For 7 point defects in crystals that contain platinum, the table gives the distance to the site's neighbours and substitution energy. The calculations used PET-MAD-S 1.6 as implemented in UPET 0.3.1.

| crystal | crystal structure | defect | mean distance to neighbours (Å) | substitution energy (eV) |
|---|---|---|---|---|
| PtN2 | Pa-3 | Cd-doped, cell of 48 atoms | 2.2134 | 1.75 |
| TiAl6Pt2 | I4/mmm | Pb-doped, cell of 36 atoms | 2.6789 | 2.07 |
| GaInPt | half-Heusler | Sn-doped, cell of 24 atoms | 2.7321 | 0.10 |
| Al4CuPt3 | R3 | Cd-doped, cell of 32 atoms | 2.7535 | 1.14 |
| Pt7Ir | Cmmm | Ag-doped, cell of 32 atoms | 2.8109 | -0.26 |
| Al7AgPt5Ru2 | Cm | Ge-doped, cell of 45 atoms | 2.8473 | 0.61 |
| ZnAgPt2 | P4/mmm | Au-doped, cell of 32 atoms | 2.8711 | 0.08 |

The distance to the site's neighbours tends to be smaller in crystals whose substitution energy is higher. For Pb-doped TiAl6Pt2 and Cd-doped PtN2 the order is not as expected. Pb-doped TiAl6Pt2 has a higher substitution energy (2.07 eV against 1.75 eV) and a larger distance to the site's neighbours (2.6789 Å against 2.2134 Å). The 3 crystals that contain aluminium have a mean substitution energy of 1.27 eV. The others have a mean of 0.42 eV.

The defects are neutral. Their energies are for atoms exchanged with the pure elements.